For 13 crystals of four elements, I give the elastic constant C13, elastic constant C12 and maximum zone-centre phonon frequency without LO shift below. These are calculated values, obtained with SevenNet-l3i5 as implemented in SevenNet 0.13.0.

```
crystal	C13 (GPa)	C12 (GPa)	max. phonon at Γ, no LO shift (cm⁻¹)
Li2ZnCdF6 (R3)	32	42.28	432.1
Al3GaSb2P2 (P-4m2)	45	31.43	369.6
Ta4Ru2C3N3 (P-62m)	83	97.81	714.9
NaLaRu2O6 (P4/mmm)	136	93.72	637.4
Mn2Ni4AuSi (R-3m)	101	122.39	332.2
ZnPbSb4O12 (P-31m)	54	116.68	642.7
ScAl2InO6 (R3)	91	156.33	671.1
CdFeCoPb (P4mm)	86	95.56	173.4
Sc2GeTe2Se2 (R-3m)	4	18.93	298.0
AlNiIrRu (R3m)	103	217.14	365.5
SrFeCO2 (P4/mmm)	80	166.55	409.6
Zn2GePbO6 (R3)	103	139.00	591.0
Ti2Nb3VN6 (P3m1)	233	198.68	637.0
```

There is no evident trend connecting the maximum zone-centre phonon frequency without LO shift with the elastic constant C13 in these data. NaLaRu2O6 and Ti2Nb3VN6 have nearly the same maximum zone-centre phonon frequency without LO shift (637.4 cm⁻¹ and 637.0 cm⁻¹), but clearly different elastic constants C13: 136 GPa and 233 GPa.